**Table of electron affinity and band gap for films that contain oxygen**

With HSE06@PBE in GPAW 26.7.0, we calculate the electron affinity and band gap of 10 films that contain oxygen and list them below. All structures here are relaxed beforehand with PBE.

| crystal | crystal structure | film | electron affinity (eV) | band gap (eV) |
|---|---|---|---|---|
| LaBO3(010) | P2_1/m | 7.7 Å | 1.348 | 6.095 |
| LiNbO3(10-11) | R-3 | 8.7 Å | 2.985 | 5.523 |
| MgZrO3(11-20) | R3c | 8.0 Å | 2.522 | 5.271 |
| Sr2ZrHfO6(001) | P2_1/c | 8.8 Å | 1.864 | 5.103 |
| TaAlO4(001) | P2/c | 9.9 Å | 3.190 | 4.825 |
| Y2O3(11-20) | P-3m1 | 7.3 Å | 1.393 | 4.201 |
| SiO2(001) | P4_2/mnm | 4.0 Å | 4.599 | 3.821 |
| Al4GeO8(001) | C2/m | 15.2 Å | 4.296 | 3.641 |
| InHO2(100) | Pmn2_1 | 16.7 Å | 4.669 | 3.078 |
| NbNO(110) | I4_1md | 9.7 Å | 3.985 | 3.046 |

We find the largest electron affinity for InHO2(100), at 4.669 eV, and the smallest electron affinity for LaBO3(010), at 1.348 eV. Crystals with a larger electron affinity mostly have a smaller band gap. The tendency fails for LiNbO3(10-11) against Y2O3(11-20): the electron affinity of LiNbO3(10-11) is larger (2.985 eV versus 1.393 eV), and still its band gap is larger (5.523 eV versus 4.201 eV).